Summary of electron affinity, minimum direct gap and ionisation energy in films with (110) faces

Below are 8 films with (110) faces with their electron affinity, minimum direct gap and ionisation energy, all computed at the PBE level using GPAW with local orbitals. The structures had been relaxed beforehand with PBEsol.

| crystal | crystal structure | film | electron affinity (eV) | minimum direct gap (eV) | ionisation energy (eV) |
|---|---|---|---|---|---|
| InCuSe2(110) | I-42d | 8.2 Å | 4.080 | 0.712 | 4.79 |
| CuInS2(110) | I-42d | 7.8 Å | 4.170 | 0.758 | 4.93 |
| GaCuSe2(110) | I-42d | 13.8 Å | 3.947 | 0.881 | 4.83 |
| TiS2(110) | I-42d | 7.6 Å | 5.429 | 1.135 | 6.56 |
| CdSnAs2(110) | I-42d | 4.3 Å | 4.027 | 1.165 | 5.15 |
| ZnSe(110) | zinc blende | 10.0 Å | 3.743 | 1.900 | 5.64 |
| TiO2(110) | I4_1/amd | 10.7 Å | 4.525 | 2.334 | 6.86 |
| NaBr(110) | rock salt | 16.7 Å | 2.338 | 3.626 | 5.96 |

Broadly, a larger minimum direct gap goes with a higher ionisation energy in this set. Compare ZnSe(110) and TiS2(110): ZnSe(110) has the larger minimum direct gap, 1.900 eV against 1.135 eV, yet its ionisation energy of 5.64 eV is lower than the 6.56 eV found for TiS2(110). In this set, the minimum direct gap is largest for NaBr(110) (3.626 eV) and smallest for InCuSe2(110) (0.712 eV).